We calculate formation energy and maximum atomic spin moment for 6 crystals of space group P-4m2 with PBEsol, using GPAW, and list them below. Unlike the other values, the mean atomic mass follows directly from the formula.

| crystal | formation energy (eV/atom) | mean atomic mass (u) | max. spin moment of an atom (μB) |
|---|---|---|---|
| Y2Ti2S3O3 | −2.2605 | 41.8 | 0.174 |
| Mn3Al2Co3 | −0.1164 | 49.4 | 2.344 |
| Mn3Ga2Co3 | −0.0533 | 60.1 | 2.515 |
| Fe3Co2Ni7 | −0.0695 | 58.0 | 2.742 |
| ZnFeTe2 | −0.0280 | 94.1 | 2.745 |
| Mn3In2Co3 | 0.2032 | 71.4 | 3.084 |

The maximum atomic spin moment is largest for Mn3In2Co3, at 3.084 μB, and smallest for Y2Ti2S3O3, at 0.174 μB. A larger maximum atomic spin moment mostly goes with a higher formation energy. Not every pair follows the rule. The maximum atomic spin moment of Fe3Co2Ni7 is larger than that of Mn3Ga2Co3, 2.742 μB against 2.515 μB, yet its formation energy, −0.0695 eV/atom, is lower than that of Mn3Ga2Co3, −0.0533 eV/atom. The maximum atomic spin moment climbs through the series Mn3Al2Co3 2.344 μB, Mn3Ga2Co3 2.515 μB, Mn3In2Co3 3.084 μB, one group step at a time.